### A table of minimum optical phonon frequency, volume per atom and band gap for crystals that contain sodium

In this example we computed the minimum optical phonon frequency, volume per atom and band gap of 9 crystals that contain sodium. Every calculation used PBEsol and was run in VASP 6.6.1.

| crystal | min. optical phonon at Γ (cm⁻¹) | volume per atom (Å³) | band gap (eV) |
|---|---|---|---|
| NaInSe2 (R-3m) | 93.4 | 23.80 | 1.008 |
| Cs2NaAlCl6 (Fm-3m) | 51.8 | 26.56 | 4.108 |
| NaHgAs (P4/nmm) | -36.2 | 23.59 | 0.000 |
| Na3Ag3As2 (R-3m) | 51.7 | 22.63 | 0.161 |
| NaSrSb (P-62m) | 77.3 | 31.06 | 0.939 |
| NaClO3 (P2_13) | 69.4 | 14.08 | 5.623 |
| NaCa (P4/mmm) | 123.8 | 38.16 | 0.000 |
| NaInF4 (R-3m) | 113.1 | 12.80 | 4.107 |
| NaLi2Bi (Heusler) | 128.2 | 20.73 | 0.357 |

We also compared the minimum optical phonon frequency with the volume per atom, but in this table the two showed no clear relation. Looking down the minimum optical phonon frequency column, we found the largest value for NaLi2Bi (128.2 cm⁻¹) and the smallest for NaHgAs (-36.2 cm⁻¹). We listed imaginary frequencies as negative numbers in this table. Wherever one appeared, the structure was not stable in the form we had computed.